**Crystals of space group P-6m2 compared by maximum zone-centre phonon frequency without LO shift, Poisson's ratio and mean nearest-neighbour distance**

This table holds 7 crystals of space group P-6m2. Each row gives the maximum zone-centre phonon frequency without LO shift, Poisson's ratio and mean nearest-neighbour distance, calculated with rev-vdW-DF2 in Quantum ESPRESSO.

| crystal | max. phonon at Γ, no LO shift (cm⁻¹) | Poisson's ratio | mean nearest-neighbour distance (Å) |
|---|---|---|---|
| BN | 1348.0 | 0.22 | 1.450 |
| B2PN | 1316.0 | 0.29 | 1.689 |
| AlN | 844.8 | 0.30 | 1.823 |
| GaBAsN | 911.0 | 0.25 | 1.907 |
| BAs | 828.8 | 0.23 | 1.958 |
| WMoSe4 | 342.0 | 0.21 | 2.536 |
| WMoTe4 | 283.5 | 0.19 | 2.741 |

As a rule, a higher maximum zone-centre phonon frequency without LO shift comes with a smaller mean nearest-neighbour distance. The rule is a tendency, not a law. An exception is GaBAsN against AlN. Its maximum zone-centre phonon frequency without LO shift is higher (911.0 cm⁻¹ against 844.8 cm⁻¹), yet its mean nearest-neighbour distance is larger (1.907 Å against 1.823 Å).